## Density of states near the Fermi level and mean nearest-neighbour distance of films with (100) faces

With PBEsol in VASP, the density of states near the Fermi level and mean nearest-neighbour distance were calculated for 12 films with (100) faces. The table collects the results.

<table>
<tr><th>crystal</th><th>crystal structure</th><th>film</th><th>DOS within 0.2 eV of the Fermi level (states/eV per atom)</th><th>mean nearest-neighbour distance (Å)</th></tr>
<tr><td>LaScGe(100)</td><td>I4/mmm</td><td>6.5 Å</td><td>1.575</td><td>2.919</td></tr>
<tr><td>Co2Sb(100)</td><td>P4/nmm</td><td>7.4 Å</td><td>1.305</td><td>2.432</td></tr>
<tr><td>TaW(100)</td><td>Cmmm</td><td>9.6 Å</td><td>1.236</td><td>2.693</td></tr>
<tr><td>IrW(100)</td><td>Pmma</td><td>4.4 Å</td><td>0.862</td><td>2.582</td></tr>
<tr><td>SrPd2As2(100)</td><td>P4/nmm</td><td>4.4 Å</td><td>0.730</td><td>2.585</td></tr>
<tr><td>Hf4N3(100)</td><td>I4/mmm</td><td>6.7 Å</td><td>0.531</td><td>2.184</td></tr>
<tr><td>Zr2Hf3TiN6(100)</td><td>C2/m</td><td>14.2 Å</td><td>0.448</td><td>2.162</td></tr>
<tr><td>TiNbSi4(100)</td><td>Pmma</td><td>5.4 Å</td><td>0.435</td><td>2.478</td></tr>
<tr><td>Si4C(100)</td><td>I-4m2</td><td>5.3 Å</td><td>0.433</td><td>2.069</td></tr>
<tr><td>Ti5NbN6(100)</td><td>C2/m</td><td>12.7 Å</td><td>0.412</td><td>2.065</td></tr>
<tr><td>VO2(100)</td><td>P4_2/mnm</td><td>4.5 Å</td><td>0.391</td><td>1.790</td></tr>
<tr><td>CuAu(100)</td><td>Pmmn</td><td>8.4 Å</td><td>0.330</td><td>2.541</td></tr>
</table>

At the top end of the density of states near the Fermi level range stands LaScGe(100) with 1.575 states/eV per atom. The bottom end is CuAu(100) with 0.330 states/eV per atom. Crystals with a higher density of states near the Fermi level mostly have a larger mean nearest-neighbour distance as well, though the rule does not hold for every pair. Not every pair follows this. Zr2Hf3TiN6(100) has a higher density of states near the Fermi level than CuAu(100), 0.448 states/eV per atom against 0.330 states/eV per atom, yet its mean nearest-neighbour distance is smaller: 2.162 Å against 2.541 Å. A mean density of states near the Fermi level of 0.432 states/eV per atom is found for the 3 crystals that contain titanium, and one of 0.821 states/eV per atom for all others.